### Young's modulus and mean nearest-neighbour distance of crystals that contain zinc

Using SevenNet with SevenNet-0+D3(BJ), we computed the Young's modulus and mean nearest-neighbour distance of 8 crystals that contain zinc. The table gives the values.

| crystal | structure | Young's modulus (GPa) | mean nearest-neighbour distance (Å) |
|---|---|---|---|
| ZnCl2 | P4_2/nmc | 22.2 | 2.292 |
| Zn5Te2Se2S | R3m | 49.9 | 2.467 |
| ZnSe | wurtzite | 60.2 | 2.454 |
| LaZnSbO | P4/nmm | 61.6 | 2.559 |
| ZnCd2O3 | Cmc2_1 | 62.3 | 2.061 |
| MgZnCdO3 | Cm | 84.0 | 2.020 |
| ZnO | wurtzite | 101.4 | 1.989 |
| MgZnSi2O6 | R3 | 238.7 | 1.815 |

There was a general trend in the table for the mean nearest-neighbour distance to be smaller when the Young's modulus was higher. An exception to this was found in LaZnSbO compared with ZnCl2: 61.6 GPa against 22.2 GPa for the Young's modulus, which is higher for LaZnSbO, but 2.559 Å against 2.292 Å for the mean nearest-neighbour distance, which is larger for LaZnSbO. The highest Young's modulus in the table was found for MgZnSi2O6, at 238.7 GPa. The lowest Young's modulus was that of ZnCl2, at 22.2 GPa.